Crystals that contain silicon: band gaps

Calculated with WC in GPAW 26.7.0: band gaps for 10 crystals that contain silicon. Relaxation of the structures was done earlier, with PBEsol. The mean atomic mass column comes from the formula, not from the calculations.

```
crystal,structure,mean atomic mass (u),band gap (eV)
Mg2SiGeO6,Cm,25,3.42
Mg2SiGeO6,Cc,25,3.26
ZrHfNi4Si4,Cmmm,62,0.00
PdPt2IrSi4,Pm,100,0.00
Pd2Pt2Si3Ge,Pm,95,0.00
Si2GeSnO8,P1,31,3.20
Si5GeC2,Cm,30,0.00
SiO2,P4_2/mnm,20,5.37
NiRuSiGe,Pmn2_1,65,0.00
V2Co2SiGe,P-4m2,53,0.58
```

On the whole, band gap runs against mean atomic mass: the higher the mean atomic mass, the smaller the band gap, with exceptions. One exception: the mean atomic mass of V2Co2SiGe is higher than that of Si5GeC2, 53 u against 30 u, yet its band gap, 0.58 eV, is larger than 0.00 eV. Mean band gap: 3.81 eV for the 4 crystals that contain oxygen, 0.10 eV for the others.

Band gaps calculated with WC usually come out smaller than measured.